The table below gathers 8 films with (11-20) faces that contain phosphorus and gives their band gap and electron affinity, all calculated with PBEsol in the unnamed plane-wave code.

| crystal | crystal structure | film | band gap (eV) | electron affinity (eV) |
|---|---|---|---|---|
| Mg3P2(11-20) | P-3m1 | 6.2 Å | 0.7 | 3.99 |
| Ga3SbAsP(11-20) | P3m1 | 8.1 Å | 0.8 | 4.07 |
| Al4PN3(11-20) | P3m1 | 6.5 Å | 1.4 | 3.50 |
| AlGaInP3(11-20) | P3m1 | 4.0 Å | 1.9 | 3.77 |
| Al4SbP3(11-20) | R3m | 9.9 Å | 0.3 | 4.71 |
| Al2GaInP4(11-20) | R3m | 7.9 Å | 1.3 | 4.27 |
| AlGaSbP(11-20) | R3m | 4.2 Å | 1.6 | 3.79 |
| AlGa3InP5(11-20) | R3m | 5.9 Å | 0.4 | 5.03 |

At one end of the range stands AlGaInP3(11-20), whose band gap of 1.9 eV is the largest here. At the other end is Al4SbP3(11-20), with 0.3 eV. As a rule, crystals with a larger electron affinity here have a smaller band gap, though the pattern is not without exceptions. The comparison between Al2GaInP4(11-20) and Mg3P2(11-20) breaks the pattern. The electron affinity is 4.27 eV for Al2GaInP4(11-20) and 3.99 eV for Mg3P2(11-20), but the band gap of Al2GaInP4(11-20), 1.3 eV, is larger than the 0.7 eV found for Mg3P2(11-20).